Calculated effective hole mass, minimum direct gap and formation energy of crystals that contain arsenic

This table gives the effective hole mass, minimum direct gap and formation energy for 12 crystals that contain arsenic. The values come from calculations with PBEsol+D3, done in SIESTA. The column with the mean atomic mass is not a computed result. It is derived from the formula.

\begin{tabular}{lrrrrr}
\hline
crystal & structure & mean atomic mass (u) & hole mass (mₑ) & minimum direct gap (eV) & formation energy (eV/atom) \\
\hline
Al3As2P & I-4m2 & 43.6 & 0.26 & 1.75 & -0.48 \\
Ca2AsBr & R-3m & 58.7 & 0.54 & 1.73 & -1.83 \\
Al2InAsP2 & I-4m2 & 50.9 & 0.24 & 1.71 & -0.40 \\
Ca2AsCl & R-3m & 47.6 & 0.55 & 1.61 & -1.89 \\
Al3AsP2 & Imm2 & 36.3 & 0.30 & 1.46 & -0.53 \\
Al3SbAs2 & I-4m2 & 58.8 & 0.21 & 1.20 & -0.31 \\
AlGa4As4P & Cm & 63.7 & 0.14 & 1.08 & -0.36 \\
Al4Sb3As & I-42m & 68.5 & 0.19 & 1.05 & -0.19 \\
Al3In2As3P2 & R3m & 59.7 & 0.23 & 0.97 & -0.35 \\
AlIn4AsP4 & Cm & 68.5 & 0.17 & 0.87 & -0.26 \\
Al6SbAs2P3 & Cm & 43.9 & 0.28 & 0.75 & -0.43 \\
Ga6SbAs2P3 & Cm & 65.2 & 0.15 & 0.46 & -0.30 \\
\hline
\end{tabular}

Crystals with a higher formation energy mostly have a smaller effective hole mass. There are exceptions. The tendency fails for Al4Sb3As and AlGa4As4P. Of the two, Al4Sb3As has the higher formation energy, with -0.19 eV/atom against -0.36 eV/atom. But the effective hole mass of Al4Sb3As is larger: 0.19 mₑ against 0.14 mₑ. The mean effective hole mass is 0.22 mₑ for the 9 crystals that contain aluminium. It is 0.41 mₑ for the remaining crystals.